Crystals that contain silicon: density of states near the Fermi level and volume per atom

Listed below are density of states near the Fermi level and volume per atom of 14 crystals that contain silicon. All values were calculated with r2SCAN+SOC using the unnamed code.

```
crystal	structure	DOS within 0.2 eV of the Fermi level (states/eV per atom)	volume per atom (Å³)
Re2SiGe	P2_1	0.688	14.1
ThTc2Si2	I4/mmm	0.862	17.8
NiIrSi2	Pmc2_1	0.305	13.1
ZrSi2	Cmcm	0.223	16.7
TaSiP	P4/nmm	0.220	15.1
WSiAs	P4/nmm	0.486	15.4
ZrHfTi2Si4	Pm	0.252	16.0
V3WSi2C2	P3m1	0.557	11.6
Th2Si	I4/mcm	0.662	27.2
Pt2Si	P-62m	0.201	14.5
Si5Pb3	Pmm2	0.216	26.7
NiPdSi2	Pmc2_1	0.237	13.3
TiSi2	Cmcm	0.248	14.2
Pt4SiGe	P4/mmm	0.270	16.0
```

Of all entries, Th2Si has the largest volume per atom (27.2 Å³) and V3WSi2C2 the smallest (11.6 Å³). In these data, density of states near the Fermi level does not follow volume per atom in any clear way. The volume per atom hardly separates Th2Si (27.2 Å³) from Si5Pb3 (26.7 Å³). Their densities of states near the Fermi level, 0.662 states/eV per atom and 0.216 states/eV per atom, are clearly apart.